For 14 point defects in crystals that contain germanium, the gap between filled and empty levels and change in volume per atom given here were obtained from HSE06 calculations carried out with the unnamed plane-wave code.

| crystal | crystal structure | defect | gap between filled and empty levels (eV) | change in volume (%) |
|---|---|---|---|---|
| Si6Ge3Sn | Imm2 | As-doped, cell of 30 atoms | 0.000 | 0.2 |
| BeCdGe2As4 | I-4 | Ga-doped, cell of 40 atoms | 0.000 | −0.1 |
| CdGeP2 | I-42d | Te-doped, cell of 40 atoms | 1.380 | 1.2 |
| Ge | diamond | Li-doped, cell of 32 atoms | 0.000 | 0.6 |
| GeN2 | Pa-3 | 3.12% F | 3.502 | 1.0 |
| BaGeB2O6 | R-3 | 25% Al | 5.145 | 4.2 |
| Ge2N2O | Cmc2_1 | 6.25% P | 4.066 | 1.6 |
| Ag2HgGeTe3S | Cm | As-doped, cell of 32 atoms | 0.000 | −0.5 |
| GeO2 | P3_121 | 11.1% Ni | 1.565 | 0.4 |
| CuAgHgGeTe4 | I-4 | Sb-doped, cell of 32 atoms | 0.000 | 2.1 |
| GeS2 | I-42d | 5% Te | 2.973 | 2.7 |
| ZnCu2GeS4 | Pmn2_1 | 12.5% Ga | 0.000 | 0.5 |
| Sc2Ge2O7 | C2/m | S-doped, cell of 33 atoms | 5.239 | 2.1 |
| Ge3N4 | P6_3/m | 8.33% Ni | 0.571 | 0.7 |

Of all the crystals in the table, BaGeB2O6 with 25% Al shows the largest change in volume per atom (4.2 %) and As-doped Ag2HgGeTe3S the smallest (−0.5 %). In general, a larger change in volume per atom goes along with a larger gap between filled and empty levels in this set.

This is not without exceptions. Sb-doped CuAgHgGeTe4, whose change in volume per atom of 2.1 % is larger than that of GeO2 with 11.1% Ni (0.4 %), has a gap between filled and empty levels of 0.000 eV, which is smaller than the 1.565 eV of GeO2 with 11.1% Ni. Taken separately, the 4 crystals that contain oxygen average 2.1 % in change in volume per atom, and the rest average 0.8 %.